The table lists the basal-plane lattice thermal conductivity at 300 K, formation energy, mean nearest-neighbour distance and density of 8 crystals that contain zinc, as calculated with PET-OMAD-S in UPET.

| crystal | basal-plane lattice thermal conductivity at 300 K (W/(m K)) | formation energy (eV/atom) | mean nearest-neighbour distance (Å) | density (g/cm³) |
|---|---|---|---|---|
| ZnBeS2 (P3m1) | 36 | -0.92 | 2.16 | 3.45 |
| ZnBeS2 (I-42d) | 22 | -0.96 | 2.16 | 3.49 |
| MgZn2S3 (I-4m2) | 18 | -1.02 | 2.35 | 3.43 |
| Zn3CdSeS3 (P3m1) | 11 | -0.71 | 2.37 | 4.72 |
| ZnCu2GeTe4 (I-4) | 8 | -0.13 | 2.56 | 6.02 |
| Zn6Te3Se2S (P3m1) | 8 | -0.52 | 2.47 | 5.42 |
| CdZnS2 (P3m1) | 7 | -0.70 | 2.37 | 4.59 |
| Mg3ZnS4 (R-3m) | 2 | -1.25 | 2.56 | 3.26 |

Among the crystals listed, ZnCu2GeTe4 has the highest formation energy, at -0.13 eV/atom, and Mg3ZnS4 the lowest, at -1.25 eV/atom. The density is mostly higher where the formation energy is higher. Against this trend, the density of ZnBeS2 (P3m1) (3.45 g/cm³) is lower than that of ZnBeS2 (I-42d) (3.49 g/cm³), even though the formation energy of ZnBeS2 (P3m1) (-0.92 eV/atom) is higher than that of ZnBeS2 (I-42d) (-0.96 eV/atom).